Crystals of three elements: volume per atom, Poisson's ratio and longitudinal speed of sound

Listed below are the volume per atom, Poisson's ratio and longitudinal speed of sound of 12 crystals of three elements. The numbers come from calculations with PBEsol as the method and the unnamed code as the code.

```
crystal   structure  volume per atom (Å³)  Poisson's ratio  longitudinal speed of sound (km/s)
Ta2VN3          R32                  9.95             0.22                               7.378
Ca4Bi2O      I4/mmm                 25.75             0.24                               4.081
VWC2          P-3m1                  9.77             0.24                               7.643
W3Mo5N8        C2/m                  9.84             0.24                               7.743
Ti3W3Si4       Amm2                 14.33             0.25                               6.367
Zr2HfN3        Immm                 11.66             0.25                               7.167
NbWO4         I-4m2                 11.10             0.28                               6.588
LiNb2O5        Cmmm                 12.02             0.32                               7.919
ZnCdSe2        P3m1                 25.15             0.34                               3.864
Ti2RuC     P6_3/mmc                 12.30             0.34                               6.789
Li2GeSe3         Cm                 23.23             0.37                               2.860
CdHg4S5       I-4m2                 25.23             0.38                               3.402
```

- Of all crystals in the table, Ca4Bi2O has the largest volume per atom, at 25.75 Å³, and VWC2 the smallest, at 9.77 Å³.
- Crystals with a larger volume per atom tend to have a lower longitudinal speed of sound.
- The tendency does not hold for Ca4Bi2O compared with Li2GeSe3. With 25.75 Å³ its volume per atom is larger than the 23.23 Å³ of Li2GeSe3, while its longitudinal speed of sound of 4.081 km/s is higher than 2.860 km/s.